Computed values for crystals that contain potassium: band gap, bulk modulus, minimum optical phonon frequency and maximum zone-centre phonon frequency without LO shift

We look at 7 crystals that contain potassium in this table. The columns hold the band gap, bulk modulus, minimum optical phonon frequency and maximum zone-centre phonon frequency without LO shift. Every value was calculated with VASP 6.6.1 using PBEsol.

| crystal | structure | band gap (eV) | bulk modulus (GPa) | min. optical phonon at Γ (cm⁻¹) | max. phonon at Γ, no LO shift (cm⁻¹) |
|---|---|---|---|---|---|
| K2LaLuTe4 | C2/m | 1.290 | 28.89 | 53 | 148.37 |
| KGaIn2 | F-43m | 0.000 | 30.17 | 61 | 169.21 |
| K4BeP2 | R-3m | 1.163 | 19.04 | 55 | 858.62 |
| K4CdP2 | R-3m | 0.860 | 17.70 | 52 | 344.35 |
| K2Pt | antifluorite | 1.385 | 16.86 | 93 | 119.15 |
| KCuH3 | cubic perovskite | 0.000 | 62.77 | 194 | 1005.88 |
| K2TaBiO6 | Fm-3m | 0.593 | 151.79 | 77 | 825.09 |

Now compare bulk modulus and band gap. Crystals with a higher bulk modulus mostly have a smaller band gap. This is a tendency, not a strict rule. The trend does not hold for every pair. Compare K2LaLuTe4 with K4CdP2. The bulk modulus of K2LaLuTe4 is 28.89 GPa, that of K4CdP2 is 17.70 GPa. But the band gap of K2LaLuTe4 is larger, at 1.290 eV against 0.860 eV. Band gaps calculated with PBEsol are usually smaller than measured ones.